# Table: formation energy and volume per atom of crystals that contain indium

The table below lists 9 crystals that contain indium with their formation energy and volume per atom. All values were calculated with PBEsol in GPAW 26.7.0.

```
crystal,structure,formation energy (eV/atom),volume per atom (Å³)
In2Cu9Sn,P-3m1,0.00,13.743
InNiPd,P4/nmm,-0.22,15.593
InAgSe2,R-3m,-0.33,21.644
AlInS3,Cc,-0.80,23.740
NbInSiGeO8,I-4m2,-2.19,11.065
InSi,rock salt,0.37,21.288
Al3In3As2N4,P3m1,-0.25,16.678
Sc3In,Cu3Au type,-0.32,22.100
InAg4Au2Sn,P3m1,0.02,18.502
```

The formation energy is highest for InSi (0.37 eV/atom) and lowest for NbInSiGeO8 (-2.19 eV/atom). Knowing the volume per atom of a crystal here does not tell you much about its formation energy.